# Results for crystals with the wurtzite structure: Poisson's ratio and lattice parameter a

The table lists Poisson's ratio and lattice parameter a for 15 crystals with the wurtzite structure, calculated with GFN1-xTB in tblite.

| crystal | Poisson's ratio | a (Å) |
|---|---|---|
| AlP | 0.272 | 3.93 |
| CuCl | 0.403 | 3.88 |
| InP | 0.332 | 4.21 |
| InAs | 0.378 | 4.28 |
| GeSn | 0.336 | 4.29 |
| SiSn | 0.342 | 4.24 |
| BN | 0.145 | 2.55 |
| BeSe | 0.190 | 3.63 |
| BP | 0.171 | 3.22 |
| GeC | 0.222 | 3.26 |
| SiGe | 0.284 | 4.01 |
| AlAs | 0.320 | 3.93 |
| CuI | 0.351 | 4.37 |
| GaAs | 0.271 | 4.07 |
| CuBr | 0.392 | 4.10 |

The largest lattice parameter a in the table belongs to CuI (4.37 Å), the smallest to BN (2.55 Å). Where the Poisson's ratio is higher, the lattice parameter a is usually larger too. The tendency does not hold for CuCl compared with InP. With Poisson's ratio values of 0.403 and 0.332, their lattice parameters a are 3.88 Å and 4.21 Å, so the lattice parameter a of CuCl is smaller. CuBr and GeSn also depart from the tendency. CuBr has the higher Poisson's ratio, 0.392 compared with 0.336, but its lattice parameter a of 4.10 Å is smaller than the 4.29 Å of GeSn. Along the series CuCl 3.88 Å, CuBr 4.10 Å, CuI 4.37 Å, where one element moves down its group, the lattice parameter a rises at each step.